Films that contain palladium: surface energy and mean nearest-neighbour distance from calculation

The values in the table are the surface energy and mean nearest-neighbour distance of 10 films that contain palladium, each calculated with SevenNet-0 in SevenNet 0.13.0.

| crystal | crystal structure | film | surface energy (J/m²) | mean nearest-neighbour distance (Å) |
|---|---|---|---|---|
| PdIrSi2(100) | Pmn2_1 | 5.3 Å | 1.00 | 2.362 |
| NiPdSi(010) | Amm2 | 11.2 Å | 1.08 | 2.354 |
| PdSe2(001) | Pa-3 | 12.5 Å | -0.02 | 2.503 |
| NiPdSi2(010) | Pmn2_1 | 5.3 Å | 1.09 | 2.388 |
| FePd3(111) | Cu3Au type | 8.8 Å | 1.15 | 2.541 |
| GdPd2P2(100) | I4/mmm | 8.2 Å | 0.78 | 2.464 |
| PdPt2(110) | I4/mmm | 7.8 Å | 1.61 | 2.728 |
| PdTe2(10-10) | CdI2 type | 17.7 Å | 0.17 | 2.692 |
| NiPdSi4(11-20) | R-3m | 3.9 Å | 0.77 | 2.286 |
| CrPdSb2(10-10) | P-3m1 | 3.5 Å | 0.56 | 2.676 |

Knowing the mean nearest-neighbour distance of a crystal here said little about its surface energy. The largest mean nearest-neighbour distance belonged to PdPt2(110) (2.728 Å), the smallest to NiPdSi4(11-20) (2.286 Å).